The table lists the distance to the site's neighbours, gap between filled and empty levels and change in volume per atom of 8 point defects in crystals that contain cadmium, which we calculate with HSE06 in the unnamed plane-wave code.

```
crystal	crystal structure	defect	mean distance to neighbours (Å)	gap between filled and empty levels (eV)	change in volume (%)
In2CdO4	spinel	12.5% Ga	2.0357	2.558	-2.39
BeCdGe2P4	I-4	Hg-doped, cell of 40 atoms	2.4958	1.691	-0.10
CdSe	wurtzite	12.5% Zn	2.5091	1.586	-2.72
Cd5S4O	I-4m2	Te-doped, cell of 30 atoms	2.7617	1.519	2.22
CdGeP2	I-42d	Pb-doped, cell of 40 atoms	2.8026	0.791	1.73
Ga4CdSb4Se	R3m	As-doped, cell of 40 atoms	2.5351	0.000	-0.21
CdAg2GeTe2Se2	C2	Pb-doped, cell of 32 atoms	3.0096	0.000	2.45
CdTe	wurtzite	Cu-doped, cell of 36 atoms	2.6271	0.000	-1.84
```

The table places Pb-doped CdAg2GeTe2Se2 at the top in distance to the site's neighbours, with 3.0096 Å, and In2CdO4 with 12.5% Ga at the bottom, with 2.0357 Å. Crystals with a larger change in volume per atom mostly have a larger distance to the site's neighbours as well. Hg-doped BeCdGe2P4 and Cu-doped CdTe run against this tendency: Hg-doped BeCdGe2P4 has the larger change in volume per atom of the two (-0.10 % against -1.84 %), yet its distance to the site's neighbours, 2.4958 Å, is smaller than that of Cu-doped CdTe, 2.6271 Å. The mean distance to the site's neighbours reaches 2.7693 Å among the 3 crystals that contain germanium and 2.4937 Å among the rest.